**A computational survey of band gap and ionisation energy in films with (100) faces**

This table lists 10 films with (100) faces together with their band gap and ionisation energy, each computed with LDA as implemented in VASP.

<table>
<tr><th>crystal</th><th>crystal structure</th><th>film</th><th>band gap (eV)</th><th>ionisation energy (eV)</th></tr>
<tr><td>GeTe(100)</td><td>–</td><td>12 Å, Ge at the surface</td><td>0.4</td><td>4.37</td></tr>
<tr><td>SiGe2(100)</td><td>Pmn2_1</td><td>5.9 Å, H-capped</td><td>1.4</td><td>4.78</td></tr>
<tr><td>CeO2(100)</td><td>I4_1/amd</td><td>4.2 Å</td><td>1.7</td><td>5.71</td></tr>
<tr><td>ZrHfO4(100)</td><td>Pmmn</td><td>5.3 Å</td><td>2.4</td><td>4.86</td></tr>
<tr><td>SiGeN2O(100)</td><td>P2_1</td><td>4.8 Å</td><td>2.8</td><td>7.15</td></tr>
<tr><td>TiSnO4(100)</td><td>I-4m2</td><td>3.8 Å</td><td>2.9</td><td>8.05</td></tr>
<tr><td>Li3ICl2(100)</td><td>I4/mmm</td><td>3.9 Å</td><td>3.3</td><td>5.48</td></tr>
<tr><td>Li2LuCl5(100)</td><td>I4/m</td><td>8.1 Å</td><td>3.5</td><td>7.69</td></tr>
<tr><td>YBiTeO2(100)</td><td>I4mm</td><td>3.9 Å</td><td>1.6</td><td>4.67</td></tr>
<tr><td>Al2O3(100)</td><td>C2/m</td><td>5.7 Å</td><td>4.4</td><td>7.28</td></tr>
</table>

TiSnO4(100) shows the highest ionisation energy of the set (8.05 eV). At the other end lies GeTe(100), with 4.37 eV. On the whole, the data show a positive tendency, with a higher ionisation energy mostly found alongside a larger band gap. One exception is Li3ICl2(100) relative to SiGeN2O(100). The band gap is 3.3 eV for Li3ICl2(100) and 2.8 eV for SiGeN2O(100), but the ionisation energy of Li3ICl2(100), 5.48 eV, is lower than the 7.15 eV of SiGeN2O(100).